Computed maximum atomic spin moment and density of states near the Fermi level of sheets that contain selenium

For 12 sheets that contain selenium the maximum atomic spin moment and density of states near the Fermi level were computed with PBEsol, using VASP, and the results are listed below.

| crystal | max. spin moment of an atom (μB) | DOS within 0.2 eV of the Fermi level (states/eV per atom) |
|---|---|---|
| VW2Se3S3 | 0.4 | 0.40 |
| ReW2MoSeS7 | 0.4 | 0.46 |
| V3Se4S2 | 0.6 | 0.55 |
| VAlTe2Se2 | 0.7 | 0.45 |
| Mo3Se2S4 | 0.8 | 0.44 |
| VTeSe | 0.8 | 0.60 |
| ZrVSe2S2 | 1.0 | 0.52 |
| Hf3VSe7S | 1.1 | 0.43 |
| VPtSe2S2 | 1.2 | 0.38 |
| ZrVTeSe3 | 1.2 | 0.56 |
| Cr3Se4 | 3.5 | 0.47 |
| MnPSe3 | 4.0 | 0.41 |

The highest density of states near the Fermi level in the table belongs to VTeSe (0.60 states/eV per atom), and the lowest to VPtSe2S2 (0.38 states/eV per atom). For these crystals, knowing the maximum atomic spin moment does not help much in guessing the density of states near the Fermi level. Splitting the table helps here: the 3 crystals that contain tellurium average 0.54 states/eV per atom in density of states near the Fermi level, the others 0.45 states/eV per atom.